We calculated volume per atom and density for 17 crystals that contain tantalum with PBEsol, using VASP 6.6.1, and put the results in the table below. The mean atomic mass is fixed by the formula alone and isn't an output of the calculations.

| crystal | volume per atom (Å³) | density (g/cm³) | mean atomic mass (u) |
|---|---|---|---|
| Li3TaO4 (I4/mmm) | 8.8 | 6.2 | 33 |
| K4TaNb3O12 (Cmmm) | 12.7 | 5.3 | 40 |
| K2TaNbO6 (P4/mmm) | 12.7 | 5.9 | 45 |
| LiTaO3 (R3c) | 10.5 | 7.5 | 47 |
| K2TaCl6 (Fm-3m) | 26.1 | 3.3 | 52 |
| TaF3 (ReO3 type) | 16.9 | 5.8 | 59 |
| Ta2O5 (Pmmm) | 13.1 | 8.0 | 63 |
| TaVN2 (P4/mmm) | 9.6 | 11.2 | 65 |
| ScTaN (P-3m1) | 13.8 | 9.6 | 80 |
| Ti3Ta (Cu3Au type) | 16.9 | 8.0 | 81 |
| TaC (rock salt) | 11.0 | 14.6 | 96 |
| TaPt2N3 (Cmmm) | 12.0 | 14.1 | 102 |
| TaSi (P4/mmm) | 15.2 | 11.4 | 105 |
| TiTa (Cmmm) | 17.1 | 11.1 | 114 |
| TaTe4 (P4/mcc) | 28.8 | 8.0 | 138 |
| TaRu (Cmmm) | 15.6 | 15.1 | 141 |
| TaW (Cmmm) | 16.6 | 18.3 | 182 |

In most cases, a crystal with a higher mean atomic mass also has a higher density. One exception is K2TaCl6 against Li3TaO4: K2TaCl6 has the higher mean atomic mass (52 u versus 33 u), but its density is lower, 3.3 g/cm³ versus 6.2 g/cm³. Even though the atoms of K2TaCl6 are heavier, it is the less dense of the two, because they take up more room: 26.1 Å³ per atom against 8.8 Å³ for Li3TaO4. TaTe4 and TaVN2 don't follow it either: TaTe4 has the higher mean atomic mass, 138 u to 65 u for TaVN2, but a density of 8.0 g/cm³, which is lower than the 11.2 g/cm³ of TaVN2. Compare the volumes per atom: 28.8 Å³ for TaTe4 and 9.6 Å³ for TaVN2. That difference is the whole reason TaTe4 comes out less dense, even though its atoms weigh more.